Crystals of space group C2/m that contain oxygen: band gaps

We calculated the band gaps for 14 crystals of space group C2/m that contain oxygen using PBE in CP2K 2026.2, and the results are gathered in the table. Be aware that the structures were not relaxed with the same method. The relaxation was done earlier with LDA. No calculation is behind the mean atomic mass. It is fixed by the composition given in the formula.

```
crystal     mean atomic mass (u)  band gap (eV)
Li3AlGa2O6                 23.60           4.77
LaYO3                      55.16           3.87
Li2TaNbO6                  38.37           3.76
Li2TaSbO6                  41.26           3.38
LaScO3                     46.37           3.27
ZrTi3O8                    30.23           1.96
Li2TaVO6                   34.18           1.73
ScInCu2O4                  43.86           1.14
Zn3CuO4                    40.46           0.95
CdSnO3                     55.82           0.55
V2MnInO8                   33.30           0.36
CoHgPd2O4                  67.04           0.00
GaCo2CuO4                  39.39           0.00
Li3AlMo2O6                 27.97           0.00
```

The mean atomic mass barely separates LaYO3 from CdSnO3, 55.16 u against 55.82 u, while the band gap does: 3.87 eV for LaYO3 and 0.55 eV for CdSnO3. The band gap does not appear to depend in any clear way on the mean atomic mass for these crystals. Averaged over the 3 crystals that contain copper, the band gap is 0.70 eV, compared with 2.15 eV for the rest.